This table summarises the distance to the site's neighbours and change in volume per atom of 10 point defects in crystals that contain phosphorus. The values are not measured but were calculated with PET-OMat-S in UPET.

```
crystal      crystal structure                                                                defect  mean distance to neighbours (Å)  change in volume (%)
Na2PS3                    C2/m                                            Ca-doped, cell of 36 atoms                           2.8993                 -0.93
MgSiP2                   I-42d                                             S-doped, cell of 40 atoms                           2.3140                 -0.25
Al2AsP                      Pm                                                               8.33% S                           2.4846                 -0.12
LaNi2P2                 I4/mmm                                            Co-doped, cell of 25 atoms                           2.2691                  0.15
In2SbP                    P3m1  Te-doped, +0.5% biaxial strain in the (0001) plane, cell of 36 atoms                           2.8958                  0.30
CdSiP2                   I-42d                                            Ga-doped, cell of 32 atoms                           2.3617                  1.01
Al4As3P                   Amm2                                            Ge-doped, cell of 32 atoms                           2.4551                  1.29
CaFeP2O7                   P-1                                            As-doped, cell of 44 atoms                           1.7197                  1.67
Al5SbAs2P2                 R3m                                            Sn-doped, cell of 30 atoms                           2.6394                  2.02
Al4Ga3As2P5                R3m                                                                25% Pb                           2.7628                  6.84
```

The distance to the site's neighbours and the change in volume per atom show no discernible correlation here. Within this set, the largest distance to the site's neighbours belongs to Ca-doped Na2PS3 (2.8993 Å), while the smallest distance to the site's neighbours is found for As-doped CaFeP2O7 (1.7197 Å).